The table contains 11 point defects in crystals that contain molybdenum. For each crystal it shows the density of states near the Fermi level and distance to the site's neighbours, calculated with PBE+D3(BJ) in VASP.

```
crystal    crystal structure                      defect  DOS within 0.4 eV of the Fermi level (states/eV per atom)  mean distance to neighbours (Å)
NbW2MoSe8               P3m1   N-doped, cell of 36 atoms                                                      0.271                             2.01
TaMoSeS3                P3m1  Re-doped, cell of 24 atoms                                                      0.451                             2.40
TaMoS4                 P-6m2   W-doped, cell of 24 atoms                                                      0.330                             2.41
NbMoS4                 P-6m2  Sc-doped, cell of 24 atoms                                                      0.273                             2.51
NbMoSe4                P-6m2                    6.25% As                                                      0.412                             2.58
VMoSeS3                 P3m1  Bi-doped, cell of 24 atoms                                                      0.354                             2.63
ReMoSe2S2               C2/m                      25% Sb                                                      0.264                             2.74
WMoTe2Se2                 Pm                      25% Sb                                                      0.359                             2.78
TiMo3Te8                  Pm                    12.5% Bi                                                      0.535                             2.90
Ta2WMoSe8               Imm2                    6.25% Sb                                                      0.350                             2.91
TaW2MoSe8               P3m1                      25% Bi                                                      0.283                             2.92
```

For these crystals, the distance to the site's neighbours and the density of states near the Fermi level are not related in any obvious way.